Calculations with PBE in VASP were carried out for 12 crystals that contain silver. The table gives the resulting density and volume per atom. The mean atomic mass listed in the table is not a calculated result. It follows directly from the chemical formula.

```
crystal,structure,density (g/cm³),volume per atom (Å³),mean atomic mass (u)
Be3AgS4,Pm-3m,3.8,14.3,32.9
MgAg2F6,Fm-3m,5.3,12.3,39.3
DyAgH2,P6_3/mmc,8.7,13.1,68.1
Mn3Ag,Fm-3m,7.5,15.1,68.2
ScAg,CsCl type,6.2,20.3,76.4
TaAgS2,P-4m2,6.9,21.3,88.2
Ag2As,R-3m,8.7,18.4,96.9
Nb2BeCuAg12,P1,9.4,17.2,97.1
Ag2Rh,P6_3/mmc,10.8,16.4,106.2
Ag3Sb2,R-3m,7.6,24.7,113.4
CsAg2,cubic Laves,6.6,29.4,116.2
AgOs4,Im-3m,15.6,18.5,173.8
```

The volume per atom ranges from 12.3 Å³ for MgAg2F6 to 29.4 Å³ for CsAg2. In most cases, a crystal with a higher mean atomic mass also has a larger volume per atom. Comparing Ag2Rh with ScAg gives a counterexample. The mean atomic mass is higher for Ag2Rh (106.2 u against 76.4 u), while the volume per atom is smaller (16.4 Å³ against 20.3 Å³). Another exception concerns Nb2BeCuAg12 and TaAgS2. Of the two, Nb2BeCuAg12 has the higher mean atomic mass, 97.1 u as opposed to 88.2 u. Its volume per atom, however, is smaller than that of TaAgS2, at 17.2 Å³ against 21.3 Å³.